# Crystals of the CdI2 type: linear thermal expansion coefficient at 300 K and lattice parameter c

Below are 11 crystals of the CdI2 type. Their linear thermal expansion coefficient at 300 K and lattice parameter c were calculated using PET-OMAD-S as implemented in UPET 0.3.1.

```
crystal  linear thermal expansion at 300 K (×10⁻⁶/K)  c (Å)
BaGe2                                             18   5.28
SrGe2                                             12   5.07
Ag2O                                              12   4.97
BaSi2                                             10   5.22
Ta2C                                               5   4.90
V2C                                                5   4.50
CaSi2                                             13   4.78
PtRu2                                              7   6.65
CaGe2                                             14   4.87
IrRu2                                              7   6.57
Ag2F                                              21   5.73
```

The series CaGe2 14 ×10⁻⁶/K, SrGe2 12 ×10⁻⁶/K, BaGe2 18 ×10⁻⁶/K changes one element down a group, but the linear thermal expansion coefficient at 300 K neither rises nor falls throughout. We see no obvious link between linear thermal expansion coefficient at 300 K and lattice parameter c in this set.